Table of minimum direct gap, electron affinity and ionisation energy for films with (100) faces

This table holds minimum direct gap, electron affinity and ionisation energy for 6 films with (100) faces, each obtained from r2SCAN+D3(BJ) calculations run in the unnamed plane-wave code. All geometries come from a prior relaxation with r2SCAN.

```
crystal         crystal structure    film  minimum direct gap (eV)  electron affinity (eV)  ionisation energy (eV)
SrBiIO2(100)                 Cmcm   5.9 Å                     3.14                   3.419                     6.6
SrBiClO2(100)                Cmcm   5.7 Å                     2.86                   3.514                     6.4
BaLi2GeS4(100)              I-42m  10.0 Å                     2.71                   3.648                     6.4
Sr2GaSbO6(100)               I4/m   5.5 Å                     2.66                   2.930                     5.4
Cd3SeS2(100)                 Imm2  10.4 Å                     1.87                   4.244                     6.1
In5Sb2P3(100)                Imm2   4.3 Å                     1.80                   3.576                     5.4
```

The ionisation energy and the minimum direct gap tend to increase together across the table. Cd3SeS2(100) and Sr2GaSbO6(100) go against this: Cd3SeS2(100) has the higher ionisation energy (6.1 eV against 5.4 eV), yet its minimum direct gap is smaller, 1.87 eV against 2.66 eV.